Calculated longitudinal speed of sound and mean nearest-neighbour distance for crystals of space group P-43m that contain phosphorus

The table lists the longitudinal speed of sound and mean nearest-neighbour distance of 16 crystals of space group P-43m that contain phosphorus, calculated with PBEsol in VASP.

```
crystal     longitudinal speed of sound (km/s)  mean nearest-neighbour distance (Å)
Ga4Sb3P                                   4.39                                 2.50
Ga3BP4                                    6.78                                 2.15
Ga4PN3                                    6.83                                 2.03
Li4Zn4Sb3P                                4.42                                 2.57
In4P3N                                    4.82                                 2.35
Al3BP4                                    8.45                                 2.16
Ga4P3N                                    6.23                                 2.15
Li4Zn4AsP3                                5.83                                 2.47
Al4P3N                                    8.30                                 2.12
InB3P4                                    7.76                                 2.09
Li4Mg4AsP3                                7.02                                 2.60
B4As3P                                    8.32                                 2.01
B4P3N                                    11.93                                 1.78
In4As3P                                   4.19                                 2.59
Al4As3P                                   6.20                                 2.42
In4SbP3                                   4.32                                 2.60
```

In most cases, the longitudinal speed of sound is lower where the mean nearest-neighbour distance is larger. The tendency does not hold for Li4Mg4AsP3 relative to In4P3N: with 2.60 Å against 2.35 Å, Li4Mg4AsP3 has the larger mean nearest-neighbour distance, but its longitudinal speed of sound of 7.02 km/s is higher than that of In4P3N, 4.82 km/s. Another exception is found in Al3BP4 relative to Ga4PN3: the mean nearest-neighbour distance is larger for Al3BP4 (2.16 Å versus 2.03 Å), whereas the longitudinal speed of sound is higher for Al3BP4 (8.45 km/s versus 6.83 km/s).